The mean nearest-neighbour distance and surface energy of 7 films that contain selenium were computed with MACE-MPA-0 in MACE 0.3.16. The table collects the results.

\begin{tabular}{lrrrr}
\hline
crystal & crystal structure & film & mean nearest-neighbour distance (Å) & surface energy (J/m²) \\
\hline
FeSe2(100) & Pnnm & 9.4 Å & 2.2896 & 1.160 \\
Zn2BeSeS2(010) & Imm2 & 22.2 Å & 2.2160 & 0.449 \\
MgZn2Se3(010) & Imm2 & 12.2 Å & 2.4750 & 0.294 \\
Bi2Se3(001) & Pnma & 11.4 Å & 2.7495 & 0.173 \\
TlCuSe2(110) & I-42d & 8.3 Å & 2.4584 & 0.293 \\
Cd5TeSe4(100) & I-4m2 & 8.9 Å & 2.6618 & 0.231 \\
ZnCdSeS(11-20) & P3m1 & 6.2 Å & 2.3998 & 0.311 \\
\hline
\end{tabular}

There is a tendency for the mean nearest-neighbour distance to decrease as the surface energy increases. For FeSe2(100) and Zn2BeSeS2(010) the order is not as expected. FeSe2(100) has a higher surface energy (1.160 J/m² against 0.449 J/m²) and a larger mean nearest-neighbour distance (2.2896 Å against 2.2160 Å). FeSe2(100) has the highest surface energy, at 1.160 J/m², and Bi2Se3(001) the lowest, at 0.173 J/m².